**Computed maximum atomic spin moment and density of states near the Fermi level across a set of films that contain nickel**

For each of 13 films that contain nickel, the following table gives the maximum atomic spin moment and density of states near the Fermi level as calculated with PBE in VASP 6.6.1.

```
crystal	crystal structure	film	max. spin moment of an atom (μB)	DOS within 0.2 eV of the Fermi level (states/eV per atom)
Ni3Pt(10-10)	–	9 Å, Pt at the surface	0.735	1.740
Ni2PdPt(110)	Pmmm	8.7 Å	0.837	1.641
NiIr2(0001)	CdI2 type	6.4 Å	0.766	1.570
Fe2Ni3(111)	–	10 Å, Fe at the surface	2.590	1.405
Fe3CoNi2(110)	Pmmm	6.2 Å	2.792	1.065
Fe5Ni(010)	Cmmm	18.1 Å	2.767	1.013
Fe2NiPt(010)	C2/m	5.4 Å	3.022	0.964
Nb2Ni5Mo3Si5(110)	–	10 Å, Nb at the surface	0.811	0.918
Ta5Fe4Ni6(110)	–	11 Å, Fe at the surface	2.007	0.904
FeNi2(001)	I4/mmm	15.9 Å	2.660	0.888
FeNi3B2(110)	Fmm2	3.6 Å	2.508	0.830
CdNiSe2(11-20)	R3m	6.1 Å	0.798	0.769
Al2CoNi(110)	P4/mmm	10.2 Å	0.392	0.542
```

No clear relation between the maximum atomic spin moment and the density of states near the Fermi level is apparent in this table. Among these crystals, Fe2NiPt(010) has the largest maximum atomic spin moment, 3.022 μB, and Al2CoNi(110) the smallest maximum atomic spin moment, 0.392 μB.